### Results for crystals that contain niobium: minimum direct gaps

Below are 13 crystals that contain niobium with their minimum direct gaps, as calculated in VASP with HSE06. These calculations start from structures that had already been relaxed with PBEsol. Unlike the other columns, the mean atomic mass needs no calculation beyond the formula. Keep in mind that these calculations say nothing about whether every crystal here can be made. Some are known only on paper.

```
crystal,structure,minimum direct gap (eV),mean atomic mass (u)
NbGaC2,P6_3mc,1.17,46.7
TaNbO5,I4mm,2.65,50.6
NbVIn2O8,P2,3.56,41.8
NaNbS3,Amm2,1.47,42.4
NbAlF8,Amm2,6.36,27.2
MgNb2O6,P4_2/mnm,3.56,34.0
Sr2NbGaO6,Fm-3m,4.91,43.4
KLiTaNbO6,R3,4.09,41.6
K2TaNbO6,Fm-3m,3.10,44.8
MgNb2O6,C2/m,5.50,34.0
TaNbN2,Pc,1.31,75.5
Li7NbO6,R3,5.51,17.0
NbIn2SbO8,P2,4.26,47.7
```

The largest minimum direct gap in the table belongs to NbAlF8 (6.36 eV), the smallest minimum direct gap to NbGaC2 (1.17 eV). There is a rough trend that the minimum direct gap is smaller where the mean atomic mass is higher. NbIn2SbO8 and NaNbS3 go the other way. Although the mean atomic mass of NbIn2SbO8 (47.7 u) is higher than that of NaNbS3 (42.4 u), the minimum direct gap of NbIn2SbO8 (4.26 eV) is larger than that of NaNbS3 (1.47 eV). NaNbS3 and KLiTaNbO6 have nearly the same mean atomic mass (42.4 u and 41.6 u), but clearly different minimum direct gaps (1.47 eV and 4.09 eV).